For 9 point defects in crystals that contain sulfur, the distance to the site's neighbours and maximum gap near the Fermi level were calculated with PBEsol. The program used was SIESTA. The table below shows the results.

```
crystal,crystal structure,defect,mean distance to neighbours (Å),max. gap near the Fermi level (eV)
Rb2MnS2,Ibam,25% Ba,3.413,0.5
CdPbS2,Pmn2_1,12.5% Bi,2.882,0.8
GeSnSe2S2,–,"25% Ga, sheet",2.571,0.4
Zn3SeS2,R3m,8.33% Cl,2.548,1.5
CdS,zinc blende,"P-doped, cell of 32 atoms",2.485,1.0
Zn2SeS,R3m,"Al-doped, cell of 28 atoms",2.405,1.5
Cd3HgS4,Amm2,"Ga-doped, cell of 32 atoms",2.356,0.7
ZnHgS2,Cm,11.1% Al,2.304,0.8
Cu2ZnSnS4,I-4,"Ti-doped, cell of 40 atoms",2.298,0.6
```

In this table, the distance to the site's neighbours and the maximum gap near the Fermi level show no clear relation.